**Calculated maximum zone-centre phonon frequency without LO shift and density of crystals that contain molybdenum**

For 13 crystals that contain molybdenum, the maximum zone-centre phonon frequency without LO shift and density were calculated in UPET at the PET-OMAD-S level and are listed in the table. Only the mean atomic mass is not a calculated value. It is derived from the formula. Calculations of this kind do not show whether all of these crystals can be made. Some exist only on paper.

| crystal | structure | max. phonon at Γ, no LO shift (cm⁻¹) | density (g/cm³) | mean atomic mass (u) |
|---|---|---|---|---|
| Na2MoO4 | spinel | 883.6 | 3.623 | 29.42 |
| Nb2MoO8 | Cmm2 | 920.4 | 4.431 | 37.25 |
| Ti4Mo4C5 | Cm | 752.8 | 6.884 | 48.87 |
| BaMoO4 | I4_1/a | 876.9 | 5.000 | 49.55 |
| Ti2NbMoSi4 | Pmm2 | 435.6 | 5.621 | 49.62 |
| W3MoO12 | I4mm | 1026.8 | 6.257 | 52.47 |
| IrMoO5 | Amm2 | 893.1 | 6.751 | 52.60 |
| Ta2V3MoC6 | P3m1 | 708.0 | 9.702 | 56.90 |
| SrHfMo2P6 | Pma2 | 435.4 | 6.217 | 64.39 |
| HfMoC2 | P-3m1 | 656.2 | 10.763 | 74.62 |
| CuMo | P4/mmm | 247.6 | 9.910 | 79.75 |
| ZrHf2MoSi4 | Pmmm | 378.6 | 8.281 | 82.06 |
| TiNbMo2 | Imm2 | 270.7 | 8.696 | 83.17 |

The maximum zone-centre phonon frequency without LO shift and the mean atomic mass tend to move in opposite directions: where the maximum zone-centre phonon frequency without LO shift is higher, the mean atomic mass is usually lower. Compare W3MoO12 and Na2MoO4: the maximum zone-centre phonon frequency without LO shift of W3MoO12 is higher (1026.8 cm⁻¹ against 883.6 cm⁻¹), while its mean atomic mass of 52.47 u is higher than the 29.42 u of Na2MoO4. Across the table the maximum zone-centre phonon frequency without LO shift ranges from 247.6 cm⁻¹ for CuMo to 1026.8 cm⁻¹ for W3MoO12.